### Formation energies of crystals that contain bismuth from calculation

We calculated the formation energies of 18 crystals that contain bismuth with PBEsol as implemented in VASP 6.6.1, and the table that follows reports the values obtained. Unlike the other columns, the mean atomic mass was not calculated but derived from the formula of each crystal.

```
crystal,formation energy (eV/atom),mean atomic mass (u)
Ca2TaBiO6 (Pmm2),-2.4595,56.6
Lu4BiSbS4 (P4/mmm),-1.2048,115.9
Ba2Ag2BiP (P-6m2),-0.6460,121.7
Li2Mg2BiAs (P2_1/m),-0.5283,57.7
Li2Mg2BiAs (P4mm),-0.5133,57.7
CaCd2BiAs (P3m1),-0.4301,109.8
GaBi3Br3 (Pm-3m),-0.2659,133.8
PtBi2 (P31m),-0.2326,204.3
BiSb3Te5Se (Cm),-0.1613,129.1
AuBiS2 (R-3m),-0.0993,117.5
MgCuBi (P4/nmm),-0.0848,98.9
Al2Ga2BiSb3 (Pmm2),-0.0553,96.0
GeBiTe2 (C2/m),-0.0374,134.2
In3Bi2Sb (P3m1),0.0151,147.4
Au3SnBi2 (C2/m),0.0373,187.9
AuBi2Sb2 (Aea2),0.0456,171.7
In3Ag5Bi4 (Pmm2),0.0814,143.3
CdSnBi2 (I-42d),0.1128,162.3
```

The formation energy of CdSnBi2, 0.1128 eV/atom, is the highest in the set, whereas that of Ca2TaBiO6, -2.4595 eV/atom, is the lowest. Crystals with a higher formation energy tend to have a higher mean atomic mass as well, although the trend is not strict. Not all crystals follow the trend, as Al2Ga2BiSb3 and Ba2Ag2BiP show. The formation energy is higher for Al2Ga2BiSb3 (-0.0553 eV/atom versus -0.6460 eV/atom), but the mean atomic mass of Al2Ga2BiSb3, 96.0 u, is lower than that of Ba2Ag2BiP, 121.7 u.